# Calculated minimum direct gap, electron affinity and ionisation energy for films with (110) faces

Below you'll find the minimum direct gap, electron affinity and ionisation energy of 11 films with (110) faces. Everything was calculated in GPAW 26.7.0 at the MS2 level. The structures themselves were relaxed beforehand with PBEsol.

```
crystal        crystal structure                    film  minimum direct gap (eV)  electron affinity (eV)  ionisation energy (eV)
Cs2SiF6(110)               Fm-3m                   9.4 Å                    7.016                     1.0                     8.1
CsLi2Cl3(110)               Cmcm                  21.9 Å                    6.112                     1.1                     7.2
GeS2(110)                  I-42d                   9.8 Å                    2.361                     4.5                     6.9
GaN(110)             zinc blende                   6.4 Å                    2.006                     4.1                     5.9
ZnSe(110)            zinc blende                  17.9 Å                    1.986                     3.8                     5.8
CsCl(110)              rock salt                  12.2 Å                    4.812                     0.9                     5.7
GaP(110)             zinc blende                  17.3 Å                    2.001                     4.3                     5.6
InAs(110)                      –  9 Å, As at the surface                    1.065                     4.0                     5.1
LiAgCl2(110)              P4/mmm                   8.0 Å                    3.469                     3.2                     4.9
GeSn(110)            zinc blende        10.8 Å, H-capped                    0.841                     3.8                     4.6
PbS(110)               rock salt                  12.5 Å                    1.135                     3.5                     4.6
```

There's a general trend here: the larger the minimum direct gap, the higher the ionisation energy, more or less. It doesn't hold for LiAgCl2(110) compared with ZnSe(110). Its minimum direct gap is larger (3.469 eV against 1.986 eV), yet its ionisation energy, at 4.9 eV, is lower than that of ZnSe(110), at 5.8 eV. CsCl(110) and GeS2(110) don't follow it either: CsCl(110) has the larger minimum direct gap, 4.812 eV to 2.361 eV for GeS2(110), but an ionisation energy of 5.7 eV, which is lower than the 6.9 eV of GeS2(110). The 3 crystals that contain caesium have a mean ionisation energy of 7.0 eV, the rest 5.4 eV.